### Films with (111) faces that contain silicon: electron affinity, ionisation energy and band gap

The electron affinity, ionisation energy and band gap given here for 6 films with (111) faces that contain silicon are computed values. They come from PBE calculations carried out with CP2K. The atomic positions and cell shapes were taken from a prior PBEsol relaxation.

```
crystal     crystal structure                               film  electron affinity (eV)  ionisation energy (eV)  band gap (eV)
Si4F(111)                   –   13 Å, H-capped, F at the surface                    5.69                    6.61           0.92
Si4Cl(111)                  –  13 Å, H-capped, Cl at the surface                    4.76                    5.72           0.96
Mg2Si(111)       antifluorite                             11.0 Å                    2.59                    3.31           0.71
Si4Br(111)                  –  13 Å, H-capped, Br at the surface                    4.37                    5.27           0.91
Si4H(111)                   –   13 Å, H-capped, H at the surface                    3.67                    4.75           1.08
Si(111)               diamond                   15.7 Å, H-capped                    3.73                    4.72           0.99
```

The ionisation energy generally increases with the electron affinity. This holds for most, though not necessarily all, of the crystals. Compare Si(111) with Si4H(111). The electron affinity is 3.73 eV for Si(111) and 3.67 eV for Si4H(111). The ionisation energy, however, is 4.72 eV for Si(111) and 4.75 eV for Si4H(111), so that of Si(111) is lower. The ionisation energy of Si4F(111) is the highest in this set, at 6.61 eV. At the other end, Mg2Si(111) has an ionisation energy of 3.31 eV.